### Computed densities of states near the Fermi level for crystals that contain carbon

This table lists the densities of states near the Fermi level of 9 crystals that contain carbon, calculated with WC in GPAW. All geometries were relaxed with r2SCAN first, and the values here were calculated on those. The mean atomic mass is taken from the formula rather than from the calculations.

```
crystal            mean atomic mass (u)  DOS within 0.2 eV of the Fermi level (states/eV per atom)
Ta2AlC (P6_3/mmc)                 100.2                                                       0.34
SiGeC (Ima2)                       37.6                                                       0.39
TaNb2MoC2 (P3m1)                   81.1                                                       0.37
TaNbWC3 (P3m1)                     82.3                                                       0.41
TiTaAlC (P-6m2)                    67.0                                                       0.35
SnC (P3m1)                         65.4                                                       0.22
TiNbWC3 (P3m1)                     60.1                                                       0.38
Ti5NbC2N2 (C2)                     38.4                                                       0.62
Si3Sn2C3 (Cm)                      44.7                                                       0.14
```

For this set, the density of states near the Fermi level and the mean atomic mass look largely unrelated. Among these, Ti5NbC2N2 has the highest density of states near the Fermi level (0.62 states/eV per atom) and Si3Sn2C3 has the lowest density of states near the Fermi level (0.14 states/eV per atom).